Calculated distance to the site's neighbours and change in volume per atom for point defects in crystals that contain bismuth

This table gives calculated distance to the site's neighbours and change in volume per atom of 14 point defects in crystals that contain bismuth. The calculations were done with PET-OMat-S in UPET.

<table>
<tr><th>crystal</th><th>crystal structure</th><th>defect</th><th>mean distance to neighbours (Å)</th><th>change in volume (%)</th></tr>
<tr><td>LuBi2ClO4</td><td>P4/mmm</td><td>12.5% Ti</td><td>1.926</td><td>−1.47</td></tr>
<tr><td>ScAl2BiO6</td><td>R3</td><td>Sn-doped, cell of 40 atoms</td><td>2.267</td><td>−0.54</td></tr>
<tr><td>Na3BiO4</td><td>Cmmm</td><td>12.5% N, −0.8% biaxial strain in the (001) plane</td><td>2.387</td><td>0.24</td></tr>
<tr><td>BaBiO3</td><td>C2/m</td><td>La-doped, cell of 30 atoms</td><td>2.460</td><td>−0.12</td></tr>
<tr><td>BiVO4</td><td>I4_1/a</td><td>Cd-doped, cell of 24 atoms</td><td>2.466</td><td>−1.79</td></tr>
<tr><td>Ga4Bi3As</td><td>Amm2</td><td>Ge-doped, cell of 32 atoms</td><td>2.537</td><td>−0.43</td></tr>
<tr><td>AlGa3Bi2As2</td><td>Pm</td><td>8.33% Si</td><td>2.591</td><td>0.13</td></tr>
<tr><td>PdBi</td><td>NiAs type</td><td>12.5% Sb</td><td>2.754</td><td>−1.17</td></tr>
<tr><td>Sc2BiP</td><td>P6_3/mmc</td><td>As-doped, cell of 32 atoms</td><td>2.872</td><td>−1.45</td></tr>
<tr><td>CdBiS2Br</td><td>C2/m</td><td>Sb-doped, cell of 30 atoms</td><td>2.895</td><td>2.99</td></tr>
<tr><td>CaMg2Bi2</td><td>P-3m1</td><td>Sn-doped, cell of 30 atoms</td><td>3.031</td><td>−0.39</td></tr>
<tr><td>Mg3Bi</td><td>Cu3Au type</td><td>12.5% Cd</td><td>3.185</td><td>−1.73</td></tr>
<tr><td>BiSb</td><td>P2_1/m</td><td>12.5% Pb</td><td>3.276</td><td>−1.22</td></tr>
<tr><td>CsBi2</td><td>cubic Laves</td><td>Sn-doped, cell of 24 atoms</td><td>3.450</td><td>−0.10</td></tr>
</table>

- The largest change in volume per atom belongs to Sb-doped CdBiS2Br with 2.99 %, the smallest change in volume per atom to Cd-doped BiVO4 with −1.79 %.
- Across these crystals, the distance to the site's neighbours varies without a clear dependence on the change in volume per atom.
- For LuBi2ClO4 with 12.5% Ti the change in volume per atom is −1.47 %, for As-doped Sc2BiP it is −1.45 %, almost the same. The distance to the site's neighbours, by contrast, is 1.926 Å for LuBi2ClO4 with 12.5% Ti and 2.872 Å for As-doped Sc2BiP.